# Crystals of the CsCl type: mean nearest-neighbour distance and density

The table below lists the calculated mean nearest-neighbour distance and density of 11 crystals of the CsCl type, obtained with SevenNet-0 in SevenNet 0.13.0. Unlike the other columns, the mean atomic mass comes from the chemical formula, not from the calculations.

| crystal | mean nearest-neighbour distance (Å) | mean atomic mass (u) | density (g/cm³) |
|---|---|---|---|
| InSn | 3.291 | 116.8 | 7.1 |
| GaSn | 3.142 | 94.2 | 6.6 |
| MgIn | 3.136 | 69.6 | 4.9 |
| AlSn | 3.093 | 72.8 | 5.3 |
| YSi | 3.075 | 58.5 | 4.3 |
| TaPd | 2.810 | 143.7 | 14.0 |
| LiNb | 2.700 | 49.9 | 5.5 |
| AlPd | 2.667 | 66.7 | 7.6 |
| FeNi | 2.466 | 57.3 | 8.2 |
| ZnO | 2.329 | 40.7 | 6.9 |
| MgO | 2.301 | 20.2 | 3.6 |

Next, set mean atomic mass against mean nearest-neighbour distance. On the whole, the crystals with a higher mean atomic mass are those with a larger mean nearest-neighbour distance. TaPd runs against this trend. Its mean atomic mass is higher than that of MgIn (143.7 u against 69.6 u), yet its mean nearest-neighbour distance is smaller (2.810 Å against 3.136 Å). Going down a group for a single element gives the series AlSn 3.093 Å, GaSn 3.142 Å, InSn 3.291 Å, along which the mean nearest-neighbour distance increases at every step. The mean nearest-neighbour distance ranges from 2.301 Å for MgO up to 3.291 Å for InSn.